The table below lists the Young's modulus and longitudinal speed of sound of 15 crystals of three elements, calculated with PET-OMAD-S in UPET.

| crystal | structure | Young's modulus (GPa) | longitudinal speed of sound (km/s) |
|---|---|---|---|
| HgZnTe2 | P6_3mc | 40.21 | 3.0 |
| Ga5Bi3P2 | Imm2 | 63.65 | 3.6 |
| Mg2PI | R-3m | 64.09 | 4.6 |
| In3As2N | I-4m2 | 75.72 | 4.3 |
| Ca4Se3S | Pm-3m | 84.52 | 5.2 |
| Ga5AsP4 | I-4m2 | 109.60 | 5.5 |
| Al2GaP3 | P3m1 | 110.05 | 6.9 |
| CaNi2Si2 | I4/mmm | 133.55 | 6.1 |
| Ga4B3P7 | Cm | 175.00 | 7.2 |
| Si5PbN8 | Pm | 235.17 | 7.8 |
| YIn3N4 | Pm-3m | 248.32 | 6.1 |
| ZrVN | P4/nmm | 307.79 | 7.3 |
| GaMo6As | Pm-3 | 316.27 | 6.3 |
| Ti4NbN5 | R-3m | 393.94 | 8.9 |
| Ta6VC7 | Immm | 410.02 | 6.2 |

The Young's modulus and the longitudinal speed of sound tend to rise together: where the Young's modulus is higher, the longitudinal speed of sound is usually higher too. Compare Ta6VC7 and Si5PbN8: the Young's modulus is 410.02 GPa for Ta6VC7 and 235.17 GPa for Si5PbN8, so Ta6VC7 has the higher Young's modulus. Its longitudinal speed of sound, however, is lower: 6.2 km/s against 7.8 km/s. Averaged over the 5 crystals that contain phosphorus, the Young's modulus is 104.48 GPa, compared with 224.55 GPa for the remaining crystals. The Young's modulus ranges from 40.21 GPa for HgZnTe2 to 410.02 GPa for Ta6VC7.